Point defects in crystals that contain sulfur: change in volume per atom and distance to the site's neighbours

Below are the change in volume per atom and distance to the site's neighbours of 15 point defects in crystals that contain sulfur. They come from PBEsol calculations in the unnamed code.

```
crystal       crystal structure                                              defect  change in volume (%)  mean distance to neighbours (Å)
CoCu2SnS4                 I-42m                          Cr-doped, cell of 32 atoms                   1.1                           2.2793
Zn2SeS                      R3m                          Al-doped, cell of 28 atoms                   1.9                           2.3501
MgIn2S4                  spinel                          Na-doped, cell of 28 atoms                   1.6                           2.5996
RuS2                       Pa-3                          Se-doped, cell of 48 atoms                   0.6                           2.3666
Pb3SeS2                   P-3m1                                            8.33% Sb                  -0.5                           2.8642
ZnS                      P6_3mc                          Si-doped, cell of 48 atoms                   0.5                           2.3935
Pb3Se2S                    Immm                          Li-doped, cell of 30 atoms                  -2.6                           2.9428
AgCSN                      C2/c                          Se-doped, cell of 32 atoms                   1.3                           1.8050
SnS2                      Fd-3m                                              25% Au                  -2.8                           2.4858
Ag5PS4Cl2                  Amm2                          As-doped, cell of 36 atoms                   0.7                           2.2545
Mg2Zn2SiGeS8               C2/m                          In-doped, cell of 28 atoms                   2.2                           2.5783
NbCu3S4                   P-43m                                            12.5% Cl                   1.1                           2.7410
Sn3Pb3Se5S                 P3m1                          In-doped, cell of 48 atoms                  -0.2                           2.9441
Cd4TeSe2S                    Pm  12.5% As, +2.25% biaxial strain in the (010) plane                  -1.1                           2.5745
GaCdSbS                     R3m                          Pb-doped, cell of 28 atoms                   3.0                           2.8283
```

The distance to the site's neighbours does not follow the change in volume per atom in any clear way here. The 3 crystals that contain lead have a mean change in volume per atom of -1.1 %. The others have a mean of 0.8 %. The change in volume per atom is largest for Pb-doped GaCdSbS, at 3.0 %, and smallest for SnS2 with 25% Au, at -2.8 %.